Crystals of space group Pmm2, density and mean nearest-neighbour distance

I calculated the density and mean nearest-neighbour distance of 11 crystals of space group Pmm2 with PBEsol, using GPAW 26.7.0, and collected the results in the table below. The column with the mean atomic mass comes from the formulas, not from the calculations.

```
crystal	mean atomic mass (u)	density (g/cm³)	mean nearest-neighbour distance (Å)
Ag3Sb	111	9.825	2.9002
TaNbAsP	95	9.667	2.5397
TiMoN2	43	7.427	2.1301
In4BiSb3	129	6.115	2.8243
Ge5C3	50	5.848	2.0553
ZnPbSeS	96	5.777	2.5016
BaSrTi2O6	42	5.631	2.0833
HfTi2GeO8	40	5.518	1.9385
CdGeCS	57	5.407	2.1177
Na2Cd2TeC	68	4.661	2.5335
Si5Ge2C	37	3.436	2.1594
```

I find the largest mean nearest-neighbour distance for Ag3Sb (2.9002 Å) and the smallest mean nearest-neighbour distance for HfTi2GeO8 (1.9385 Å). As a rule, the mean nearest-neighbour distance is larger where the mean atomic mass is higher, though not in every case. Ge5C3 has a higher mean atomic mass than Si5Ge2C (50 u against 37 u), yet its mean nearest-neighbour distance is smaller (2.0553 Å against 2.1594 Å).